We consider here 18 point defects in crystals that contain carbon, whose density of states near the Fermi level and outward shift of the neighbours were computed with PBEsol in VASP 6.6.1 and are listed in the table that follows.

| crystal | crystal structure | defect | DOS within 0.4 eV of the Fermi level (states/eV per atom) | mean outward shift of neighbours (Å) |
|---|---|---|---|---|
| Nb2SnC | P6_3/mmc | Nb-on-Sn antisite, cell of 32 atoms | 0.50 | 0.0 |
| TiBeTeC | R3m | Te vacancy, cell of 27 atoms | 0.46 | 0.1 |
| Ta2VC3 | I4/mmm | C vacancy (next to 2 Ta and 4 V), cell of 29 atoms | 0.42 | 0.2 |
| NbSiC2 | P3m1 | C-on-Si antisite, cell of 36 atoms | 0.42 | -0.3 |
| Hf5Si2C3 | R-3m | C vacancy (site 2 of 2), cell of 29 atoms | 0.37 | 0.1 |
| TaNbC | P3m1 | Ta-on-Nb antisite, cell of 27 atoms | 0.36 | 0.0 |
| HfNbCN | R3m | C vacancy, cell of 27 atoms | 0.36 | 0.1 |
| Ti4CN3 | Pm-3m | Ti vacancy (next to 6 N), cell of 31 atoms | 0.32 | 0.1 |
| Hf2SnC | P6_3/mmc | Hf vacancy, cell of 31 atoms | 0.30 | 0.1 |
| ScTaC2 | Pmmn | Ta vacancy, cell of 31 atoms | 0.30 | 0.1 |
| Zr4CN3 | Pm-3m | C-on-N antisite, cell of 32 atoms | 0.30 | 0.0 |
| Hf2Ti2CN3 | R3m | Ti vacancy (next to 3 C and 3 N), cell of 31 atoms | 0.30 | 0.1 |
| TiNbC2 | R-3m | Ti-on-Nb antisite, cell of 28 atoms | 0.30 | 0.0 |
| HfMoCN | P-6 | Mo-on-Hf antisite (3-fold site), cell of 36 atoms | 0.29 | -0.1 |
| Zr2TaC3 | P-3m1 | C vacancy (next to 3 Ta and 3 Zr), cell of 23 atoms | 0.26 | 0.1 |
| Si5Ge2SnC4 | Cm | C vacancy (site 2 of 4), cell of 23 atoms | 0.19 | 0.1 |
| Si7C | Cm | C-on-Si antisite (site 6 of 7), cell of 32 atoms | 0.18 | 0.0 |
| Si4GeC | P3m1 | Si-on-C antisite, cell of 24 atoms | 0.12 | 0.3 |

At 0.50 states/eV per atom, the density of states near the Fermi level of the Nb-on-Sn antisite in Nb2SnC is the highest in the table, whereas that of the Si-on-C antisite in Si4GeC, at 0.12 states/eV per atom, is the lowest. Within this table, the density of states near the Fermi level and the outward shift of the neighbours show no clear relation to one another. If one separates the 5 crystals that contain niobium from the others, the mean density of states near the Fermi level is 0.39 states/eV per atom in the first group and 0.29 states/eV per atom in the second.